### Elastic constant C12 and density across crystals that contain indium

The elastic constant C12 and density of 12 crystals that contain indium were calculated with PET-OMat-S in UPET 0.3.1 and are gathered in the table that follows.

| crystal | structure | C12 (GPa) | density (g/cm³) |
|---|---|---|---|
| InAuPd2 | P4/mmm | 103.96 | 12.7 |
| In4Cu7Au | P-3m1 | 95.05 | 9.6 |
| InCu2Ag | F-43m | 97.12 | 9.1 |
| InCo2 | P6_3/mmc | 160.08 | 9.1 |
| InCo3NiCu3 | P-6m2 | 126.16 | 9.0 |
| YIn2N3 | P-3m1 | 102.80 | 7.3 |
| AlInAs2 | P4/mmm | 69.15 | 5.7 |
| Ga2In2As3N | R3m | 38.18 | 5.5 |
| In4As2PN | P-42m | 48.23 | 5.4 |
| Ga4InSb4As | R3m | 26.95 | 5.3 |
| Al2InAs2N | I-4m2 | 51.79 | 4.7 |
| InB3P4 | P-4m2 | 47.43 | 3.9 |

On the whole, the density follows the elastic constant C12. Where the elastic constant C12 is higher, the density is usually higher too. Among the crystals that break the pattern are InCo3NiCu3 and In4Cu7Au, where a higher elastic constant C12 for InCo3NiCu3 (126.16 GPa against 95.05 GPa) goes with a lower density (9.0 g/cm³ against 9.6 g/cm³). Al2InAs2N is also an exception when set beside Ga2In2As3N, because its elastic constant C12 of 51.79 GPa is higher than the 38.18 GPa of Ga2In2As3N while its density of 4.7 g/cm³ is lower than the 5.5 g/cm³ of Ga2In2As3N. Separating out the 5 crystals that contain arsenic gives a mean density of 5.3 g/cm³ for that group and 8.7 g/cm³ for the remainder. The density ranges from 3.9 g/cm³ for InB3P4 to 12.7 g/cm³ for InAuPd2.